# Crystals of space group P-6m2: volume per atom, Debye temperature, density of states near the Fermi level and elastic constant C33

For 21 crystals of space group P-6m2, the volume per atom, Debye temperature, density of states near the Fermi level and elastic constant C33 were calculated with PBEsol in the unnamed plane-wave code and collected in the table below.

| crystal | volume per atom (Å³) | elastic Debye temperature (K) | DOS within 0.2 eV of the Fermi level (states/eV per atom) | C33 (GPa) |
|---|---|---|---|---|
| Ta3V2N5 | 9.80 | 703.7 | 0.12 | 874.03 |
| CrMoCN | 8.98 | 897.9 | 0.37 | 871.51 |
| TiW2CN2 | 9.92 | 704.0 | 0.25 | 868.79 |
| Ta2NbN3 | 10.64 | 656.2 | 0.06 | 842.91 |
| Ta2Nb2VN5 | 10.23 | 713.2 | 0.11 | 841.48 |
| CrMo3N4 | 9.33 | 796.4 | 0.51 | 829.52 |
| Ta2WN3 | 10.43 | 556.3 | 0.36 | 767.45 |
| Zr2Ta2VN5 | 10.73 | 640.0 | 0.40 | 766.44 |
| TaW2N3 | 10.24 | 531.2 | 0.41 | 747.39 |
| W2MoN3 | 10.03 | 534.6 | 0.52 | 726.20 |
| HfNbV2N4 | 9.65 | 696.1 | 0.27 | 664.49 |
| Fe7Ru | 10.31 | 678.9 | 1.11 | 655.83 |
| Mo2SiC | 12.28 | 649.0 | 0.39 | 537.54 |
| TiCo6Mo | 11.02 | 578.6 | 0.93 | 527.25 |
| TiRuWC | 12.42 | 445.7 | 0.52 | 514.08 |
| HfRuWC | 13.56 | 401.5 | 0.47 | 513.29 |
| Zr3MoN4 | 11.23 | 566.0 | 0.56 | 504.15 |
| TaRuGe | 15.06 | 363.8 | 0.49 | 422.84 |
| Cr3Ge2 | 13.48 | 437.3 | 0.69 | 366.17 |
| ScCu2N2Cl | 12.56 | 438.4 | 0.90 | 288.75 |
| LaPtSb | 24.68 | 203.9 | 0.45 | 103.34 |

In most pairs of crystals, the one with the higher elastic constant C33 had the smaller volume per atom. Ta2NbN3 and HfNbV2N4 did not fit this. The elastic constant C33 of Ta2NbN3 was higher (842.91 GPa against 664.49 GPa), but its volume per atom, 10.64 Å³, was larger than the 9.65 Å³ of HfNbV2N4. The 13 crystals that contain nitrogen had a mean elastic constant C33 of 737.93 GPa, the others one of 455.04 GPa.